Please find below the density of states near the Fermi level and mean nearest-neighbour distance of 11 films that contain silver, which I calculated with PBEsol in SIESTA.

```json
[
  {"crystal": "CuAg(001)", "crystal structure": "P4/nmm", "film": "14.3 Å", "DOS within 0.2 eV of the Fermi level (states/eV per atom)": 0.29, "mean nearest-neighbour distance (Å)": 2.570},
  {"crystal": "LiAg(110)", "crystal structure": "–", "film": "11 Å, Li at the surface", "DOS within 0.2 eV of the Fermi level (states/eV per atom)": 0.30, "mean nearest-neighbour distance (Å)": 2.672},
  {"crystal": "LiAg2Sn(110)", "crystal structure": "Heusler", "film": "4.6 Å", "DOS within 0.2 eV of the Fermi level (states/eV per atom)": 0.35, "mean nearest-neighbour distance (Å)": 2.787},
  {"crystal": "Li2AgPb(110)", "crystal structure": "–", "film": "9 Å, Pb at the surface", "DOS within 0.2 eV of the Fermi level (states/eV per atom)": 0.39, "mean nearest-neighbour distance (Å)": 2.780},
  {"crystal": "Ag3Sn(100)", "crystal structure": "Pmmn", "film": "4.8 Å", "DOS within 0.2 eV of the Fermi level (states/eV per atom)": 0.49, "mean nearest-neighbour distance (Å)": 2.936},
  {"crystal": "Al2CuAg2(010)", "crystal structure": "Immm", "film": "3.9 Å", "DOS within 0.2 eV of the Fermi level (states/eV per atom)": 0.53, "mean nearest-neighbour distance (Å)": 2.611},
  {"crystal": "Ag4Te3(10-11)", "crystal structure": "R-3m", "film": "7.2 Å", "DOS within 0.2 eV of the Fermi level (states/eV per atom)": 0.59, "mean nearest-neighbour distance (Å)": 2.740},
  {"crystal": "Li3Y2Ag5(110)", "crystal structure": "–", "film": "11 Å, Y at the surface", "DOS within 0.2 eV of the Fermi level (states/eV per atom)": 0.65, "mean nearest-neighbour distance (Å)": 2.707},
  {"crystal": "La3Ga4Ag2(10-11)", "crystal structure": "–", "film": "9 Å, Ag at the surface", "DOS within 0.2 eV of the Fermi level (states/eV per atom)": 0.89, "mean nearest-neighbour distance (Å)": 2.734},
  {"crystal": "Ti3Ag(0001)", "crystal structure": "P6_3/mmc", "film": "4.8 Å", "DOS within 0.2 eV of the Fermi level (states/eV per atom)": 1.77, "mean nearest-neighbour distance (Å)": 2.745},
  {"crystal": "Co2Ag(0001)", "crystal structure": "–", "film": "7 Å, Co at the surface", "DOS within 0.2 eV of the Fermi level (states/eV per atom)": 2.19, "mean nearest-neighbour distance (Å)": 2.654}
]
```

The mean nearest-neighbour distance does not follow the density of states near the Fermi level in any clear way here. In the table, Co2Ag(0001) has the highest density of states near the Fermi level and CuAg(001) the lowest density of states near the Fermi level, with values of 2.19 states/eV per atom and 0.29 states/eV per atom respectively.